A table of Poisson's ratio and elastic constant C44 for crystals of two elements

I ran PBEsol calculations in VASP 6.6.1 for 8 crystals of two elements and collected their Poisson's ratio and elastic constant C44 in the table below. A note on the mass column. No calculation is needed for it. It comes from the chemical formula alone.

| crystal | structure | Poisson's ratio | C44 (GPa) | mean atomic mass (u) |
|---|---|---|---|---|
| FeN | zinc blende | 0.3818 | 109.11 | 34.93 |
| SiSn | NiAs type | 0.3387 | 36.46 | 73.40 |
| TaPd | P4/mmm | 0.3340 | 129.04 | 143.69 |
| Ga2Cu | P4/mmm | 0.3322 | 36.40 | 67.66 |
| KC | I4_1/acd | 0.3177 | 6.73 | 25.55 |
| TaW7 | P-4m2 | 0.3117 | 90.80 | 183.48 |
| Ti3Ga | P6_3/mmc | 0.3055 | 60.53 | 53.33 |
| BaSi2 | P6/mmm | 0.2699 | 50.17 | 64.50 |

For FeN the Poisson's ratio is 0.3818. No crystal in the table goes above that. For BaSi2 it is 0.2699, and none goes below. Now compare Poisson's ratio and elastic constant C44. In this table there is no clear relation between them. Look at one pair: TaPd and Ga2Cu. The Poisson's ratio hardly differs (0.3340, 0.3322). The elastic constant C44 differs a good deal (129.04 GPa, 36.40 GPa).